For 7 sheets that contain tellurium, the density of states near the Fermi level and mean nearest-neighbour distance were calculated with r2SCAN+rVV10 using VASP, and the results are collected in the following table.

| crystal | form | DOS within 0.2 eV of the Fermi level (states/eV per atom) | mean nearest-neighbour distance (Å) |
|---|---|---|---|
| TaTe2 | single layer | 0.891 | 2.801 |
| HfTaTe2S2 | single layer | 0.463 | 2.597 |
| TaTeSe | single layer | 0.840 | 2.661 |
| GeTeSe | single layer | 0.527 | 2.652 |
| ZrHfSn2Te8 | single layer | 0.287 | 2.897 |
| SnTeS | parallel, Te over S | 0.302 | 2.725 |
| Ti2Te2C | 3 layers | 0.754 | 2.380 |

The density of states near the Fermi level ranges from 0.287 states/eV per atom for ZrHfSn2Te8 to 0.891 states/eV per atom for TaTe2. The mean nearest-neighbour distance and the density of states near the Fermi level do not appear to be related in any consistent way for these crystals.

Taking the 3 crystals that contain tantalum as one group, their mean density of states near the Fermi level comes to 0.731 states/eV per atom, against 0.468 states/eV per atom for all other crystals in the table. Comparing TaTeSe with GeTeSe is instructive here: their mean nearest-neighbour distance differs only slightly, 2.661 Å against 2.652 Å, while their density of states near the Fermi level is clearly different, 0.840 states/eV per atom against 0.527 states/eV per atom.